Defect formation energy, maximum shift of a host atom and maximum gap near the Fermi level for point defects in crystals that contain antimony

The table holds calculated defect formation energy, maximum shift of a host atom and maximum gap near the Fermi level. It covers 10 point defects in crystals that contain antimony. The method is PBE+D3(BJ), and the program is VASP.

```
crystal       crystal structure                                      defect  defect formation energy (eV)  max. shift of a host atom (Å)  max. gap near the Fermi level (eV)
SbSeI                      Pnma          Se-on-I antisite, cell of 24 atoms                           1.7                            0.2                               1.041
Sb2S3                      R-3m   S vacancy (3-fold site), cell of 34 atoms                           1.5                            0.1                               0.383
Bi2Sb2Te3Se3                R3m            O interstitial, cell of 31 atoms                          -0.6                            0.5                               0.293
Sb4Te3S3                    R3m            H interstitial, cell of 31 atoms                           1.2                            0.4                               0.288
BiSbTe3                      Cm  Te vacancy (site 9 of 9), cell of 29 atoms                           1.5                            0.4                               0.287
Sb4Te5Se                     Pm  Sb vacancy (site 3 of 4), cell of 29 atoms                           1.6                            0.2                               0.272
Bi3SbTe4Se2                 R3m  Se vacancy (site 2 of 2), cell of 29 atoms                           1.8                            0.1                               0.267
BiSb3Te4Se2                 R3m  Te vacancy (site 3 of 4), cell of 29 atoms                           1.7                            0.2                               0.255
Sb2TeSeS                    R3m            S interstitial, cell of 36 atoms                           1.1                            1.2                               0.239
Sb2Te2Se                     P1  Te vacancy (site 1 of 4), cell of 29 atoms                           1.4                            0.3                               0.235
```

A larger maximum shift of a host atom tends to go with a lower defect formation energy. The Se-on-I antisite in SbSeI and the S vacancy in Sb2S3 are one exception to this. The maximum shift of a host atom of the Se-on-I antisite in SbSeI is larger (0.2 Å against 0.1 Å). Its defect formation energy is higher (1.7 eV against 1.5 eV). For the 3 crystals that contain sulfur, the maximum shift of a host atom averages 0.6 Å. For all others it averages 0.3 Å.

All defects are neutral. Their energies refer to atoms exchanged with the pure elements.